Lattice parameter a, Drude plasma energy, product of resistivity and mean free path and shear modulus across crystals of space group F-43m that contain molybdenum

Here are calculated lattice parameter a, Drude plasma energy, product of resistivity and mean free path and shear modulus for 8 crystals of space group F-43m that contain molybdenum. The calculations were done with PBEsol in the unnamed plane-wave code.

```
crystal   a (Å)  Drude plasma energy (eV)  resistivity × mean free path (×10⁻¹⁶ Ω m²)  shear modulus (GPa)
TaRuWMo    6.27                      5.04                                       9.231               121.83
TiVIrMo    6.09                      3.15                                      22.968               121.82
TaAlWMo    6.32                      5.55                                       6.735                39.87
AlCuWMo    6.13                      5.43                                       9.220                45.07
TiAlWMo    6.25                      3.68                                      11.769                44.94
TaWMo2     6.34                      7.10                                       8.444               120.26
CoCuAgMo   5.96                      3.22                                      10.952                36.54
NbNiWMo    6.19                      4.95                                       7.414                50.27
```

Shear modulus does not follow lattice parameter a in any obvious way in these data.